Below you find the density, formation energy and volume per atom for 20 crystals of three elements. The numbers are calculated values. We used PBE+rVV10L in VASP 6.6.1.

| crystal | density (g/cm³) | formation energy (eV/atom) | volume per atom (Å³) |
|---|---|---|---|
| ScAlO3 (R3c) | 4.00 | -3.313 | 10.0 |
| CuSbF4 (Cmmm) | 4.77 | -1.751 | 15.2 |
| SiCO4 (F-43m) | 2.13 | -1.688 | 13.5 |
| ZrWS4 (P-6m2) | 5.49 | -1.073 | 20.3 |
| Sc2Ge2Se5 (P-3m1) | 4.90 | -1.013 | 23.7 |
| Si5GeN8 (I-4) | 3.86 | -0.917 | 10.0 |
| Zr2SiAs (Pmn2_1) | 6.45 | -0.891 | 18.4 |
| MoSeS (P-3m1) | 5.88 | -0.813 | 19.5 |
| HfMo2N3 (P-3m1) | 10.77 | -0.753 | 10.6 |
| TiMoSe4 (Imma) | 6.12 | -0.708 | 20.8 |
| HgPbI4 (R-3m) | 6.33 | -0.672 | 40.0 |
| CoIrSi2 (Pmn2_1) | 9.82 | -0.605 | 13.0 |
| Zr2SiPb (Pmn2_1) | 8.13 | -0.408 | 21.3 |
| SnPb3Te4 (Pm-3m) | 7.64 | -0.369 | 34.0 |
| WTeSe (P-3m1) | 9.32 | -0.272 | 23.2 |
| In2SbAs (R3m) | 5.45 | -0.106 | 32.5 |
| Zr3Ge4Sn (P-43m) | 4.82 | 0.311 | 29.4 |
| Hf3Ge4Sn (P-43m) | 6.76 | 0.391 | 29.0 |
| B2AsN (P-6m2) | 3.31 | 0.705 | 13.9 |
| V3Ge4Sn (P-43m) | 4.77 | 0.759 | 24.5 |

The highest density belongs to HfMo2N3 (10.77 g/cm³). The lowest density belongs to SiCO4 (2.13 g/cm³). There is no clear link between the formation energy and the density here.